### Crystals of space group Fm-3m that contain oxygen: lattice parameter a and longitudinal speed of sound

For 8 crystals of space group Fm-3m that contain oxygen, the lattice parameter a and longitudinal speed of sound were calculated with PET-MAD-S 1.6 using UPET 0.3.1 and are given below.

```json
[
  {"crystal": "Ba2LaTaO6", "a (Å)": 8.68, "longitudinal speed of sound (km/s)": 5.2},
  {"crystal": "Ba2TaBiO6", "a (Å)": 8.60, "longitudinal speed of sound (km/s)": 5.2},
  {"crystal": "Ba2YTaO6", "a (Å)": 8.46, "longitudinal speed of sound (km/s)": 6.0},
  {"crystal": "Ba2CaMoO6", "a (Å)": 8.38, "longitudinal speed of sound (km/s)": 6.0},
  {"crystal": "Ba2ZrTiO6", "a (Å)": 8.19, "longitudinal speed of sound (km/s)": 7.0},
  {"crystal": "Ba2SrSO6", "a (Å)": 8.17, "longitudinal speed of sound (km/s)": 6.0},
  {"crystal": "BaSrTi2O6", "a (Å)": 7.91, "longitudinal speed of sound (km/s)": 7.6},
  {"crystal": "LiInW2O6", "a (Å)": 7.85, "longitudinal speed of sound (km/s)": 6.6}
]
```

A mean longitudinal speed of sound of 5.5 km/s is found for the 3 crystals that contain tantalum. The others average 6.6 km/s. A higher longitudinal speed of sound is in general accompanied by a smaller lattice parameter a. One departure is seen for Ba2ZrTiO6, whose longitudinal speed of sound of 7.0 km/s is higher than the 6.0 km/s of Ba2SrSO6, while its lattice parameter a of 8.19 Å is larger than the 8.17 Å of Ba2SrSO6.